## Table of volume per atom and density for crystals of space group R-3m that contain molybdenum

EAM calculations in LAMMPS 22 Jul 2025 gave the volume per atom and density listed here for 10 crystals of space group R-3m that contain molybdenum. Mean atomic mass is fixed by the formula and is not a result of the calculations.

| crystal | volume per atom (Å³) | mean atomic mass (u) | density (g/cm³) |
|---|---|---|---|
| W3Mo | 15.87 | 161.9 | 16.93 |
| W4Mo | 15.88 | 166.3 | 17.38 |
| TaMo4 | 16.01 | 113.0 | 11.72 |
| AlMo3 | 16.06 | 78.7 | 8.14 |
| TaW6Mo | 16.06 | 172.5 | 17.83 |
| TaMo3 | 16.08 | 117.2 | 12.10 |
| Ta2W4Mo | 16.37 | 170.5 | 17.29 |
| ZrTaW2Mo4 | 16.64 | 128.0 | 12.77 |
| TaMo | 16.66 | 138.4 | 13.80 |
| Ta3Mo2 | 17.01 | 146.9 | 14.34 |

There is no clear link between volume per atom and density here. Mean atomic mass in u, divided by volume per atom in Å³, gives the density in u/Å³. A factor of 1.6605 converts this to g/cm³. Of the crystals, 7 contain tantalum. Their mean volume per atom is 16.40 Å³, against 15.94 Å³ for the others.